### Crystals that contain silicon: formation energies

The table lists formation energies for 17 crystals that contain silicon, calculated with r2SCAN in GPAW. The mass column is derived from the formula alone.

| crystal | structure | mean atomic mass (u) | formation energy (eV/atom) |
|---|---|---|---|
| Si5GeSn2C4 | Pm | 41.54 | 0.6649 |
| SiPbC2 | P-4m2 | 64.83 | 0.6636 |
| Si4SnC | P3m1 | 40.51 | 0.4797 |
| Si2GeSnC2 | I-4m2 | 45.26 | 0.4336 |
| SiSn | rock salt | 73.40 | 0.4310 |
| Si3Pb2 | C2/m | 99.73 | 0.2814 |
| GeSiC2 | R3m | 31.18 | 0.2707 |
| Si5GeP8 | Pm | 32.92 | 0.0100 |
| Mg4SiGe | P4/mmm | 32.99 | −0.2743 |
| V2Mo2Si5Ge3 | Amm2 | 54.34 | −0.2783 |
| ZrTi2VSi4 | Pmmm | 43.78 | −0.4419 |
| HfTi3Si2Ge2 | Pmmm | 65.44 | −0.4629 |
| ZrTa3Si4 | Cmc2_1 | 93.30 | −0.5502 |
| HfTi7Si7Ge | Pm | 48.92 | −0.7759 |
| ZrTiSi2 | Pmn2_1 | 48.82 | −0.8760 |
| Si3SnO8 | C2/m | 27.58 | −2.4775 |
| Na2MgSiO4 | Pc | 20.30 | −2.6302 |

In this set, mean atomic mass does not follow formation energy in any clear way.

Some of these crystals exist only on paper. The calculations do not show which of them can be made.